Listed: ionisation energy, electron affinity and band gap of 10 films with (11-20) faces. All values were calculated with HSE06 in VASP 6.6.1. Prior to these calculations, all structures had been relaxed with PBEsol.

```
crystal,crystal structure,film,ionisation energy (eV),electron affinity (eV),band gap (eV)
Li2BrCl(11-20),P3m1,12.0 Å,8.08,1.578,6.50
ZnS(11-20),R3m,7.6 Å,6.88,2.960,3.92
ZnBeS2(11-20),R3m,9.0 Å,6.87,3.167,3.70
BaNiO3(11-20),P6_3mc,11.2 Å,6.41,3.733,2.67
Mg2Zn2TeSe3(11-20),–,"8 Å, Te at the surface",6.39,3.210,3.18
Al2PN(11-20),R3m,5.2 Å,5.74,4.081,1.66
MgS2(11-20),R-3m,9.8 Å,5.63,3.457,2.17
AlGa2As3(11-20),P3m1,6.0 Å,5.54,4.724,0.82
AlGaInSb3(11-20),P3m1,6.7 Å,5.09,4.541,0.55
Mg3P2(11-20),P-3m1,12.4 Å,4.68,3.060,1.62
```

A higher ionisation energy tends to go with a larger band gap, though not in every case. BaNiO3(11-20) and Mg2Zn2TeSe3(11-20) run against this. BaNiO3(11-20) has the higher ionisation energy (6.41 eV against 6.39 eV), but its band gap, 2.67 eV, is smaller than the 3.18 eV of Mg2Zn2TeSe3(11-20).